Calculations with MACE-MPA-0 in MACE supplied the density, volume per atom and elastic constant C11 for the 10 crystals that contain nitrogen listed here. Unlike the other columns, the mean atomic mass was not calculated but derived from each formula.

```
crystal    structure  density (g/cm³)  volume per atom (Å³)  mean atomic mass (u)  C11 (GPa)
Al5AsP3N         R3m             2.76                19.071                    32     131.54
YSc2AlN4         R3m             4.72                11.507                    33     364.58
Cr2N           P-31m             6.99                 9.347                    39     378.38
CrMoN2          R-3m             7.59                 9.627                    44     378.90
VRuN2          P-6m2             8.13                 9.198                    45     497.16
TiNbCr2N2       P4mm             6.92                10.917                    45     440.29
TiMo2N3        P-6m2             7.84                 9.944                    47     582.71
TiTaNb2N4       R-3m             9.19                10.631                    59     464.13
Ca3BiN         Pm-3m             4.78                23.833                    69      96.74
In6Sb5N         P31m             5.78                31.429                   109      72.49
```

Read row by row, the table suggests that the elastic constant C11 mostly follows the density upward. The trend fails for TiTaNb2N4 against TiMo2N3: TiTaNb2N4 leads in density (9.19 g/cm³ against 7.84 g/cm³), but its elastic constant C11 is lower (464.13 GPa against 582.71 GPa). One more counterexample is found in In6Sb5N and Al5AsP3N. Even though In6Sb5N has the higher density of the two (5.78 g/cm³ versus 2.76 g/cm³), the elastic constant C11 of In6Sb5N is lower, at 72.49 GPa compared with 131.54 GPa. A mean elastic constant C11 of 495.71 GPa is found for the 3 entries that contain titanium, compared with 274.26 GPa for the rest. A close match in density does not guarantee a close match in elastic constant C11. YSc2AlN4 and Ca3BiN lie at 4.72 g/cm³ and 4.78 g/cm³ in the one, yet at 364.58 GPa and 96.74 GPa in the other.